## Calculated mean nearest-neighbour distance, density and band gap of crystals of space group R-3m that contain nitrogen

The mean nearest-neighbour distance, density and band gap given here for 7 crystals of space group R-3m that contain nitrogen come from PBEsol calculations in GPAW. The formula, not the calculation, gives the mean atomic mass.

| crystal | mean atomic mass (u) | mean nearest-neighbour distance (Å) | density (g/cm³) | band gap (eV) |
|---|---|---|---|---|
| Ta2N | 125 | 2.1752 | 15.8 | 0.000 |
| CaZrN2 | 40 | 2.2984 | 5.1 | 0.386 |
| SrZrN2 | 52 | 2.3494 | 6.0 | 0.205 |
| Cd2NF | 64 | 2.3632 | 7.6 | 0.000 |
| BaZrN2 | 64 | 2.3989 | 6.8 | 0.000 |
| Ca2BrN | 44 | 2.5949 | 3.6 | 2.329 |
| La2AsN | 92 | 2.7711 | 6.7 | 0.000 |

Where the band gap is larger, the density is mostly lower. Down the group, the density increases step by step: CaZrN2 5.1 g/cm³, SrZrN2 6.0 g/cm³, BaZrN2 6.8 g/cm³. Band gaps calculated with PBEsol are usually smaller than measured ones.